For 18 crystals of space group I4/mmm I calculated the mean nearest-neighbour distance and density of states near the Fermi level with PBE, using VASP. The results are in the table.

```
crystal	mean nearest-neighbour distance (Å)	DOS within 0.2 eV of the Fermi level (states/eV per atom)
ZnAg2	2.80	0.29
V2O5	1.79	0.31
CaAg2P2	2.60	0.38
AgTe2Se	2.92	0.39
TaW2	2.77	0.41
Hf2Ag	3.02	0.42
MgIn3	3.26	0.44
Ti2NbN3	2.12	0.44
AgAu2Sb2	2.93	0.48
Nb2Si2C3	2.10	0.51
CaCo2As2	2.50	0.55
LuOs2Si2	2.55	0.60
Ru2Ge3	2.62	0.67
YCo2Ge2	2.49	0.67
Pd3Mo	2.74	0.80
Cr2Al	2.46	0.88
Pd2Pt3	2.79	1.98
SmZn2Pd2	2.68	2.53
```

The mean nearest-neighbour distance and the density of states near the Fermi level do not appear to be related in any clear way here. Similar mean nearest-neighbour distance does not mean similar density of states near the Fermi level here: ZnAg2 (2.80 Å, 0.29 states/eV per atom) and Pd2Pt3 (2.79 Å, 1.98 states/eV per atom).